This table lists the maximum zone-centre phonon frequency without LO shift and density of 9 crystals of space group R3m. All values were calculated with r2SCAN in VASP 6.6.1.

| crystal | max. phonon at Γ, no LO shift (cm⁻¹) | density (g/cm³) |
|---|---|---|
| Fe3PO7 | 1046.81 | 3.999 |
| RbO3F | 1027.58 | 2.684 |
| KBrO3 | 792.13 | 3.305 |
| MgGaInO4 | 672.48 | 5.555 |
| InBAs2 | 637.57 | 5.498 |
| BeHgS2 | 589.05 | 5.768 |
| InTlP2 | 316.73 | 5.944 |
| In2AsP | 304.58 | 5.142 |
| CdHgTeSe | 173.20 | 6.690 |

In this set, CdHgTeSe has the highest density: 6.690 g/cm³. RbO3F lies at the other end, with 2.684 g/cm³. A rough rule holds in this set. A higher density tends to come with a lower maximum zone-centre phonon frequency without LO shift. Treat it as a tendency only. The trend does not hold for every pair. Compare MgGaInO4 with In2AsP. The density of MgGaInO4 is 5.555 g/cm³, that of In2AsP is 5.142 g/cm³. But the maximum zone-centre phonon frequency without LO shift of MgGaInO4 is higher, at 672.48 cm⁻¹ against 304.58 cm⁻¹. Split the table in two. The 4 crystals that contain oxygen have a mean density of 3.886 g/cm³. The others have a mean of 5.808 g/cm³.